Mean nearest-neighbour distance and band gap of single layers

We ran revPBE+D3(BJ) calculations in CP2K 2026.2 on 11 single layers, and what you see in the table are the resulting mean nearest-neighbour distance and band gap.

```
crystal	mean nearest-neighbour distance (Å)	band gap (eV)
CdI2	3.006	2.485
CuI	2.636	2.196
InSe	2.680	1.838
SnS2	2.595	1.555
Bi2S3	2.781	1.196
BP	1.844	0.922
BSb	2.148	0.363
Ge	2.358	0.000
Si	2.235	0.000
CuSnO2	2.042	0.000
C	1.425	0.000
```

The mean nearest-neighbour distance spans from 1.425 Å for C up to 3.006 Å for CdI2. Now compare band gap with mean nearest-neighbour distance: crystals with a larger band gap mostly have a larger mean nearest-neighbour distance too. Against the trend, BP has a larger band gap than Ge, 0.922 eV against 0.000 eV, and a mean nearest-neighbour distance that is smaller, 1.844 Å against 2.358 Å. We can write down one more exception with CuI and Bi2S3. The band gap is larger for CuI, 2.196 eV compared with 1.196 eV for Bi2S3. For mean nearest-neighbour distance, though, the value of CuI, 2.636 Å, is smaller than the value of Bi2S3, 2.781 Å.